Table of volume per atom and formation energy for crystals of three elements

The table lists the volume per atom and formation energy of 10 crystals of three elements, all calculated with PET-OMat-S in UPET.

| crystal | structure | volume per atom (Å³) | formation energy (eV/atom) |
|---|---|---|---|
| MnCrTe2 | R3m | 30.462 | 0.031 |
| GePb3S4 | P4/mmm | 25.543 | -0.426 |
| LiZnSb | P6_3mc | 20.739 | -0.370 |
| Si4SnC | Cm | 19.777 | 0.422 |
| CsBe4P3 | P4/mmm | 17.194 | -0.391 |
| TiAlW4 | Cmme | 15.997 | -0.013 |
| Al3Cu2Ag | Fmm2 | 15.220 | -0.081 |
| Zr3HfC4 | Pm-3m | 12.922 | -0.936 |
| CrMoN2 | R-3m | 9.428 | -0.318 |
| FeNiB2 | P2_1/m | 7.943 | -0.316 |

Of all entries, MnCrTe2 shows the largest volume per atom and FeNiB2 the smallest volume per atom. The volume per atom does not follow the formation energy in any clear way within this set.